Minimum direct gap and density across crystals of three elements

For 10 crystals of three elements, the table gives the minimum direct gap and density as calculated with r2SCAN in VASP.

\begin{tabular}{lrrr}
\hline
crystal & structure & minimum direct gap (eV) & density (g/cm³) \\
\hline
MgHg7O8 & Cm & 0.46 & 9.88 \\
HfGeO4 & Cmmm & 2.24 & 7.98 \\
LaAgSe2 & P2\_12\_12\_1 & 1.99 & 6.05 \\
BaSnO3 & I4/m & 2.17 & 5.99 \\
Cd3SeS2 & P3m1 & 1.16 & 5.00 \\
AlGaO3 & Cm & 4.11 & 4.82 \\
Si4GeC5 & Imm2 & 1.71 & 3.83 \\
Na3InF6 & P2\_1/c & 6.21 & 3.75 \\
K2SnCl6 & P4/mnc & 3.26 & 2.71 \\
H4BrN & P-43m & 4.86 & 2.52 \\
\hline
\end{tabular}

MgHg7O8 has the highest density in the table (9.88 g/cm³), and H4BrN has the lowest density (2.52 g/cm³). A higher density largely goes together with a smaller minimum direct gap, though not for every pair of crystals. HfGeO4 departs from this trend: its density is higher than that of Cd3SeS2 (7.98 g/cm³ against 5.00 g/cm³), yet its minimum direct gap is larger (2.24 eV against 1.16 eV). Another exception involves BaSnO3 and Si4GeC5. The density of BaSnO3 is higher, at 5.99 g/cm³ compared with 3.83 g/cm³, but its minimum direct gap of 2.17 eV is larger than the 1.71 eV of Si4GeC5. Crystals that contain oxygen, 4 in number, reach a mean density of 7.17 g/cm³, while the others reach 3.98 g/cm³.